# Crystals that contain oxygen and their Poisson's ratio, heat capacity at 300 K and isotopically pure lattice thermal conductivity at 300 K

The following table gives the Poisson's ratio, heat capacity at 300 K and isotopically pure lattice thermal conductivity at 300 K of 6 crystals that contain oxygen, as calculated with PET-OMAD-S in UPET 0.3.1.

| crystal | Poisson's ratio | isobaric heat capacity at 300 K (J/(K·mol of atoms)) | lattice thermal conductivity at 300 K, single isotopes (W/(m K)) |
|---|---|---|---|
| TiO2 (P2_1/c) | 0.285 | 18.3 | 10.09 |
| CaCdC2O6 (R-3) | 0.338 | 16.3 | 3.23 |
| CaMg3O4 (Pm-3m) | 0.199 | 20.4 | 13.07 |
| ZrO2 (P2_1/c) | 0.276 | 19.1 | 9.15 |
| BeO (P4_2/mnm) | 0.257 | 13.3 | 183.03 |
| HfO2 (P2_1/c) | 0.278 | 19.1 | 11.51 |

- A tendency was apparent for the Poisson's ratio to be lower in crystals whose isotopically pure lattice thermal conductivity at 300 K was higher.
- An exception to this tendency was TiO2: its isotopically pure lattice thermal conductivity at 300 K was higher than that of ZrO2 (10.09 W/(m K) against 9.15 W/(m K)), yet its Poisson's ratio was higher (0.285 against 0.276).
- The Poisson's ratio ranged from 0.199 for CaMg3O4 to 0.338 for CaCdC2O6.